### Density and maximum zone-centre phonon frequency without LO shift across crystals that contain nickel

Take 10 crystals that contain nickel. Their density and maximum zone-centre phonon frequency without LO shift, as listed below, were obtained from MEAM calculations in LAMMPS.

<table>
<tr><th>crystal</th><th>density (g/cm³)</th><th>max. phonon at Γ, no LO shift (cm⁻¹)</th></tr>
<tr><td>Fe2Ni (I4/mmm)</td><td>8.121</td><td>242.2</td></tr>
<tr><td>MnFeNi (I4mm)</td><td>7.968</td><td>244.8</td></tr>
<tr><td>NiCu4 (C2/m)</td><td>8.947</td><td>248.9</td></tr>
<tr><td>Ni3Pd4 (R-3m)</td><td>10.685</td><td>265.8</td></tr>
<tr><td>CrNi3 (P-6m2)</td><td>8.448</td><td>280.9</td></tr>
<tr><td>MnFe2Ni5 (Cmmm)</td><td>8.368</td><td>288.4</td></tr>
<tr><td>Fe2Co3Ni5 (P4/mmm)</td><td>8.540</td><td>297.3</td></tr>
<tr><td>Mn3Fe2Ni5 (P4/mmm)</td><td>8.100</td><td>300.2</td></tr>
<tr><td>MnFe2CoNi8 (Pmm2)</td><td>8.548</td><td>304.6</td></tr>
<tr><td>Mn2FeCo3Ni6 (Pmm2)</td><td>8.535</td><td>305.9</td></tr>
</table>

Put the density next to the maximum zone-centre phonon frequency without LO shift. No clear pattern shows up in this set. 3 of the crystals contain cobalt. Their average maximum zone-centre phonon frequency without LO shift comes to 302.6 cm⁻¹. The other crystals average 267.3 cm⁻¹.